Table of maximum atomic spin moment, mean nearest-neighbour distance and density for crystals that contain manganese

This table holds calculated maximum atomic spin moment, mean nearest-neighbour distance and density for 6 crystals that contain manganese. The method was vdW-DF-cx, run in SIESTA.

```
crystal	structure	max. spin moment of an atom (μB)	mean nearest-neighbour distance (Å)	density (g/cm³)
MnAu2	I4/mmm	3.8	2.73	15.4
MnS	R-3m	4.1	2.53	4.5
MnCl2	C2/m	4.6	2.51	3.2
MnNi	CsCl type	3.4	2.50	7.9
MnZnO2	P-6m2	4.5	2.06	5.3
MnCuO2	P-1	3.5	1.87	5.6
```

- Crystals with a larger maximum atomic spin moment mostly have a lower density.
- MnAu2 and MnNi break the tendency. With 3.8 μB, the maximum atomic spin moment of MnAu2 is larger than the 3.4 μB of MnNi. Its density, 15.4 g/cm³, is higher than the 7.9 g/cm³ of MnNi.
- The maximum atomic spin moment ranges from 3.4 μB for MnNi to 4.6 μB for MnCl2.